## Computed effective electron mass and minimum direct gap of crystals that contain chlorine

The effective electron mass and minimum direct gap in the following table were computed in SIESTA with PBEsol+D3, for 7 crystals that contain chlorine. I should mention that the geometries were relaxed with PBEsol before these calculations were done. The mean atomic mass needs no calculation of this kind, since it follows from the formula of each crystal.

<table>
<tr><th>crystal</th><th>structure</th><th>mean atomic mass (u)</th><th>electron mass (mₑ)</th><th>minimum direct gap (eV)</th></tr>
<tr><td>CsRbPb2Cl6</td><td>Pmn2_1</td><td>84.55</td><td>0.81</td><td>3.340</td></tr>
<tr><td>LiH2ClO</td><td>Cmcm</td><td>12.08</td><td>0.45</td><td>5.568</td></tr>
<tr><td>Cs2Sr2Br3Cl3</td><td>P-4m2</td><td>78.71</td><td>0.37</td><td>4.749</td></tr>
<tr><td>MgAg6Cl8</td><td>Fm-3m</td><td>63.67</td><td>0.28</td><td>1.217</td></tr>
<tr><td>Cs2Pb2Br3Cl3</td><td>P-4m2</td><td>102.63</td><td>0.21</td><td>1.615</td></tr>
<tr><td>Cs2Sn2Br3Cl3</td><td>P-4m2</td><td>84.93</td><td>0.09</td><td>0.365</td></tr>
<tr><td>Cs2Ge2Br3Cl3</td><td>P-4m2</td><td>75.71</td><td>0.09</td><td>0.413</td></tr>
</table>

LiH2ClO has the largest minimum direct gap in the table, 5.568 eV, and Cs2Sn2Br3Cl3 the smallest, 0.365 eV. There is a general tendency for the effective electron mass and the minimum direct gap to rise together, though not in every case. Compare CsRbPb2Cl6 and LiH2ClO: the effective electron mass is larger for CsRbPb2Cl6 (0.81 mₑ, against 0.45 mₑ), but the minimum direct gap is smaller (3.340 eV, against 5.568 eV).